All maximum atomic spin moment, change in volume per atom and substitution energy values in the following table come from PBEsol calculations in GPAW. The table covers 6 point defects in crystals that contain nitrogen.

| crystal | crystal structure | defect | max. spin moment of an atom (μB) | change in volume (%) | substitution energy (eV) |
|---|---|---|---|---|---|
| Al3NO3 | R-3m | C-doped, cell of 28 atoms | 0.231 | 1.36 | 5.04 |
| AlBN2 | P3m1 | Si-doped, cell of 36 atoms | 0.112 | 2.42 | 1.12 |
| AlN | zinc blende | Fe-doped, cell of 54 atoms | 3.578 | 0.31 | 3.90 |
| Ge3N4 | P6_3/m | Au-doped, cell of 42 atoms | 0.230 | -0.09 | 6.72 |
| AlB5N6 | R3 | O-doped, cell of 48 atoms | 0.137 | 0.55 | 1.25 |
| ScIn3N4 | Pm-3m | Hg-doped, cell of 32 atoms | 0.101 | 1.37 | 7.00 |

Of all entries, Si-doped AlBN2 has the largest change in volume per atom, at 2.42 %, and Au-doped Ge3N4 the smallest, at -0.09 %. On the whole, maximum atomic spin moment falls as change in volume per atom rises in this table, though not in every case. Not every pair fits. The maximum atomic spin moment of C-doped Al3NO3 is larger than that of Au-doped Ge3N4 (0.231 μB against 0.230 μB), although the change in volume per atom of C-doped Al3NO3 is larger (1.36 % against -0.09 %).